The table that follows reports the surface energy, minimum direct gap, ionisation energy and mean nearest-neighbour distance of 13 films with (001) faces that contain oxygen, each calculated with PBEsol in Quantum ESPRESSO.

```
crystal       crystal structure    film  surface energy (J/m²)  minimum direct gap (eV)  ionisation energy (eV)  mean nearest-neighbour distance (Å)
BeO(001)               P4_2/mnm   8.1 Å                    1.9                    5.459                     7.1                                 1.58
NaVO3(001)                 C2/c   5.5 Å                    0.4                    3.277                     7.4                                 1.80
YVO4(001)                I4_1/a   5.6 Å                    0.7                    3.192                     7.3                                 1.80
TiO2(001)                  Pnma   9.0 Å                    0.8                    2.831                     6.7                                 1.84
NbGaO4(001)                C2/m   6.3 Å                    0.7                    3.905                     7.0                                 1.88
SrWO4(001)               I4_1/a   8.9 Å                    0.5                    4.356                     7.3                                 1.91
ZrTiO4(001)                C2/m  14.5 Å                    0.9                    3.219                     6.9                                 1.93
MgZr2O5(001)               Cmcm   5.2 Å                    1.7                    3.802                     5.5                                 1.94
HfTiO4(001)                P2_1   5.0 Å                    2.5                    2.805                     4.6                                 1.94
YTaO4(001)                 P2_1   5.3 Å                    1.8                    2.774                     3.6                                 2.02
Hf2N2O(001)                C2/c   9.6 Å                    2.3                    0.982                     2.7                                 2.02
HfO2(001)                  Pbca  15.1 Å                    1.8                    3.414                     7.2                                 2.05
SrHfO3(001)                Pnma   8.6 Å                    1.4                    3.634                     5.8                                 2.09
```

The values of the surface energy span from 0.4 J/m², found for NaVO3(001), to 2.5 J/m², found for HfTiO4(001). In general, the ionisation energy is lower where the surface energy is higher, although the trend is not strict. The trend does not hold for BeO(001) and SrHfO3(001). Although the surface energy of BeO(001), 1.9 J/m², is higher than that of SrHfO3(001), 1.4 J/m², its ionisation energy is higher, at 7.1 eV against 5.8 eV. The same kind of exception also appears for HfO2(001) and TiO2(001), where the higher surface energy belongs to HfO2(001) (1.8 J/m² against 0.8 J/m²) and yet the ionisation energy of HfO2(001) is higher, at 7.2 eV compared with 6.7 eV for TiO2(001).